# Calculated surface energy and work function for films with (010) faces that contain carbon

Below are 9 films with (010) faces that contain carbon. We calculated their surface energy and work function with PBEsol, using Quantum ESPRESSO.

\begin{tabular}{lrrrr}
\hline
crystal & crystal structure & film & surface energy (J/m²) & work function (eV) \\
\hline
Hf4CN(010) & Cmmm & 15.1 Å & 2.33 & 3.480 \\
Zr2VCN2(010) & Imm2 & 4.5 Å & 1.47 & 2.722 \\
Hf2Ta3C5(010) & Immm & 4.5 Å & 2.08 & 3.258 \\
Nb3CN2(010) & Amm2 & 13.7 Å & 3.39 & 4.175 \\
YNiC2(010) & Amm2 & 9.0 Å & 2.41 & 4.354 \\
Ta4WC5(010) & Immm & 8.8 Å & 1.80 & 3.696 \\
Ta3NbC4(010) & C2/m & 6.3 Å & 3.60 & 4.236 \\
TaNb2CN2(010) & Imm2 & 4.4 Å & 1.51 & 3.311 \\
Zr3Hf2C2N3(010) & Immm & 6.8 Å & 1.72 & 2.740 \\
\hline
\end{tabular}

Ta3NbC4(010) has the highest surface energy in the table, with 3.60 J/m². Zr2VCN2(010) has the lowest surface energy, with 1.47 J/m². Crystals with a higher surface energy tend to have a larger work function as well.

The trend is not strict. For Hf4CN(010) the surface energy is 2.33 J/m², for Ta4WC5(010) it is 1.80 J/m². So Hf4CN(010) has the higher surface energy. But the work function of Hf4CN(010) (3.480 eV) is smaller than that of Ta4WC5(010) (3.696 eV). 3 crystals in the table contain niobium. Their mean surface energy is 2.83 J/m². For the others, the mean is 1.97 J/m².